Below are the band gap, maximum zone-centre phonon frequency without LO shift, minimum optical phonon frequency and volume per atom of 6 crystals of space group P3m1 that contain nitrogen. Each value comes from a vdW-DF-C09 calculation carried out in SIESTA 5.4.2.

```
crystal,band gap (eV),"max. phonon at Γ, no LO shift (cm⁻¹)",min. optical phonon at Γ (cm⁻¹),volume per atom (Å³)
InBSbN,0.0,842,61.5,17.527
GaInN2,0.2,637,101.2,13.759
MgSnN2,0.0,639,118.5,14.485
MgGeN2,0.0,786,150.1,12.318
InBN2,0.7,1127,181.7,10.586
MgSiN2,1.4,1029,202.1,11.057
```

Crystals with a larger volume per atom tend to have a smaller band gap. One exception is GaInN2, which has a larger volume per atom than MgGeN2 (13.759 Å³ against 12.318 Å³) but a larger band gap (0.2 eV against 0.0 eV).